# Table of work function and mean nearest-neighbour distance for films that contain silver

In the table I have put together the work function and mean nearest-neighbour distance of 12 films that contain silver. I calculated every value myself in VASP 6.6.1 at the PBEsol level.

```
crystal             crystal structure                     film  work function (eV)  mean nearest-neighbour distance (Å)
NiCuAgSn(100)                  Pmn2_1                    6.5 Å                 4.6                               2.6081
CoAgO2(11-20)                    R-3m                    4.3 Å                 4.7                               1.8794
AgO(101)                     P4_2/mmc                    8.3 Å                 5.5                               2.0444
CuAg3Sn2(010)                    Immm                    4.2 Å                 4.2                               2.6312
AgAu(11-20)                         –   7 Å, Ag at the surface                 4.8                               2.7685
Cs2Ag5Br7(110)                      –  14 Å, Cs at the surface                 6.6                               2.8947
InNiAg(100)                      I4mm                    4.7 Å                 4.4                               2.6057
MgZnAg(001)                         –  10 Å, Zn at the surface                 3.9                               2.7092
MgAg(10-10)                      R-3m                    5.2 Å                 4.0                               2.7435
AgAu2(11-20)                    P-3m1                    5.8 Å                 4.8                               2.7536
Al5NiAg2(110)                    Pmm2                   11.6 Å                 4.3                               2.5762
Li10Cd5Ag3Au2(100)                  –  11 Å, Au at the surface                 3.8                               2.7203
```

The mean nearest-neighbour distance and the work function do not seem to be related in any clear way here.